**Calculated minimum direct gaps of crystals that contain silver**

This section reports minimum direct gaps of 14 crystals that contain silver, computed with r2SCANh in VASP 6.6.1. Structures were taken from a prior relaxation with r2SCAN. The mean atomic mass requires no calculation beyond the formula of each crystal.

| crystal | structure | minimum direct gap (eV) | mean atomic mass (u) |
|---|---|---|---|
| AgNbO3 | R-3 | 3.597 | 49.75 |
| ScAgSe2 | I-42d | 2.871 | 77.69 |
| Ba2CuAg3O4 | C2/m | 2.783 | 72.58 |
| VAgO3 | R-3 | 2.433 | 41.36 |
| AgSbO3 | R-3 | 1.446 | 55.53 |
| Ag3AsS4 | I-42m | 1.409 | 65.85 |
| TlAgTe | Pnma | 1.404 | 146.62 |
| Ag2SiTe3 | Cmc2_1 | 1.385 | 104.44 |
| TlAgS | Pnma | 1.142 | 114.77 |
| Ag2O | Pn-3m | 0.968 | 77.25 |
| InAgSe2 | I-42d | 0.922 | 95.16 |
| In2CuAgTe2Se2 | C2 | 0.742 | 101.77 |
| Ag2GeTe3 | Cmc2_1 | 0.742 | 111.86 |
| Ag2SnTe3 | Cmc2_1 | 0.676 | 119.54 |

In this table the minimum direct gap is largest for AgNbO3 and smallest for Ag2SnTe3, with values of 3.597 eV and 0.676 eV. There is a tendency for the mean atomic mass to be lower in crystals whose minimum direct gap is larger, with some exceptions. The tendency does not hold for TlAgTe compared with In2CuAgTe2Se2. With a larger minimum direct gap (1.404 eV, against 0.742 eV for In2CuAgTe2Se2), TlAgTe has a higher mean atomic mass, 146.62 u against 101.77 u. Ag3AsS4 (minimum direct gap 1.409 eV) and TlAgTe (minimum direct gap 1.404 eV) are nearly matched in minimum direct gap. Their mean atomic masses, 65.85 u and 146.62 u, are not.